### Computed maximum shift of a host atom and outward shift of the neighbours of point defects in crystals that contain oxygen

The table lists the maximum shift of a host atom and outward shift of the neighbours of 13 point defects in crystals that contain oxygen, calculated with rigid-ion Morse in LAMMPS 22 Jul 2025.

```
crystal    crystal structure                                             defect  max. shift of a host atom (Å)  mean outward shift of neighbours (Å)
Zr3GeO8                I-42m  Ge-on-Zr antisite (8-fold site), cell of 24 atoms                           0.37                                 -0.04
SiGeSn2O8               Immm                Ge-on-Sn antisite, cell of 24 atoms                           0.22                                 -0.10
Sr2ZrTiO6               I4/m                Zr-on-Ti antisite, cell of 40 atoms                           0.20                                  0.10
Si2GeSnO8               Cmm2  Sn-on-Si antisite (site 2 of 2), cell of 24 atoms                           0.18                                  0.13
ScAlMgO4                 R3m                Al-on-Sc antisite, cell of 28 atoms                           0.11                                 -0.10
ZrTi3O8                 Cmmm  Zr-on-Ti antisite (site 1 of 2), cell of 24 atoms                           0.10                                  0.09
ScCrO3                   R3c                Sc-on-Cr antisite, cell of 40 atoms                           0.05                                  0.04
MgZn2O3                   Cm  Mg-on-Zn antisite (site 3 of 4), cell of 36 atoms                           0.03                                  0.02
MgZnO2                    C2  Mg-on-Zn antisite (site 2 of 3), cell of 36 atoms                           0.02                                  0.02
Mg2Zn3O5                 R3m  Mg-on-Zn antisite (site 1 of 3), cell of 30 atoms                           0.02                                  0.02
MgZnGe2O6                 R3                Mg-on-Zn antisite, cell of 40 atoms                           0.02                                  0.02
Mg3ZnO4                 C2/m  Zn-on-Mg antisite (site 1 of 2), cell of 32 atoms                           0.02                                 -0.02
Mg3Zn2O5                R-3m                Mg-on-Zn antisite, cell of 40 atoms                           0.01                                  0.01
```

- The values gave no indication of a clear link between the outward shift of the neighbours and the maximum shift of a host atom.
- The extremes of the maximum shift of a host atom were 0.37 Å for the Ge-on-Zr antisite in Zr3GeO8 and 0.01 Å for the Mg-on-Zn antisite in Mg3Zn2O5.
- Averaged over the 6 crystals that contain zinc, the maximum shift of a host atom was 0.02 Å. The remaining crystals averaged 0.18 Å.